**Calculated band gap, ionisation energy and electron affinity of films that contain tellurium**

The table below lists the band gap, ionisation energy and electron affinity of 6 films that contain tellurium, which we calculate with HSE06 in VASP. The crystal structures come from an earlier relaxation with PBEsol.

| crystal | crystal structure | film | band gap (eV) | ionisation energy (eV) | electron affinity (eV) |
|---|---|---|---|---|---|
| BaTe(110) | rock salt | 12.3 Å | 1.94 | 4.301 | 2.363 |
| CaMgTe2(11-20) | P3m1 | 11.8 Å | 3.24 | 5.841 | 2.597 |
| CaTe(110) | rock salt | 20.0 Å | 2.11 | 4.756 | 2.649 |
| LiScTe2(11-20) | R3m | 6.9 Å | 1.96 | 5.718 | 3.763 |
| Cd3TeSeS(11-20) | P3m1 | 8.7 Å | 2.28 | 6.086 | 3.807 |
| Sb4Te5Se(010) | C2/m | 8.5 Å | 1.09 | 5.088 | 3.995 |

On the whole, the ionisation energy rises with the band gap, with some exceptions. Compared with Sb4Te5Se(010), BaTe(110) has a larger band gap, 1.94 eV against 1.09 eV, but an ionisation energy that is lower, 4.301 eV against 5.088 eV.